Below: degree of spin polarisation near the Fermi level, density of states near the Fermi level and mean nearest-neighbour distance for 8 crystals of two elements, as calculated with PBE+D3(BJ) in the unnamed code. The mean atomic mass in the table was not calculated in these runs. It follows from the formula.

```
crystal	degree of spin polarisation (%)	mean atomic mass (u)	DOS within 0.2 eV of the Fermi level (states/eV per atom)	mean nearest-neighbour distance (Å)
VS2 (Imma)	83	38	0.345	2.2094
TiCl3 (R-3)	100	39	0.666	2.4108
TiCl2 (CdI2 type)	15	40	0.660	2.4614
MnS (P4/nmm)	18	43	0.627	2.2321
CuCl2 (CdI2 type)	99	45	1.188	2.4214
CoS (P4/nmm)	36	45	0.809	2.1669
TiBr3 (R-3)	100	72	0.716	2.5683
AgRu3 (Cu3Au type)	18	103	1.385	2.7235
```

Similar density of states near the Fermi level did not mean similar degree of spin polarisation near the Fermi level here. For TiCl3 and TiCl2 the density of states near the Fermi level was 0.666 states/eV per atom and 0.660 states/eV per atom, while the degree of spin polarisation near the Fermi level was 100 % and 15 %. Across these crystals, the degree of spin polarisation near the Fermi level showed no clear dependence on the density of states near the Fermi level.